### Crystals that contain vanadium: mean nearest-neighbour distances

Here we have calculated the mean nearest-neighbour distances for 9 crystals that contain vanadium, using SevenNet-0 as the method and SevenNet as the program, and collected the results in a table. We should keep in mind that the mean atomic mass is fixed by the formula and is therefore not a calculated result.

\begin{tabular}{lrrr}
\hline
crystal & structure & mean atomic mass (u) & mean nearest-neighbour distance (Å) \\
\hline
Ti3VO8 & C222 & 27 & 1.938 \\
VInO4 & Cmmm & 38 & 1.941 \\
VSiGe & I4mm & 51 & 2.609 \\
V3Cr5 & P4/mmm & 52 & 2.474 \\
HfV2N3 & P-3m1 & 54 & 2.107 \\
VGaNi2 & Heusler & 60 & 2.512 \\
V3Sn & Pm-3n & 68 & 2.555 \\
V6SnSb & Pm-3 & 68 & 2.489 \\
HfV2 & cubic Laves & 93 & 2.736 \\
\hline
\end{tabular}

Of all the crystals listed, HfV2 has the largest mean nearest-neighbour distance (2.736 Å) and Ti3VO8 the smallest (1.938 Å). As a rule of thumb for this table, a larger mean nearest-neighbour distance mostly comes with a higher mean atomic mass, even if not every pair of crystals follows it. An exception can be found in VSiGe and V6SnSb. With 2.609 Å, VSiGe has a larger mean nearest-neighbour distance than V6SnSb with 2.489 Å, yet its mean atomic mass (51 u) is lower than the mean atomic mass of V6SnSb (68 u).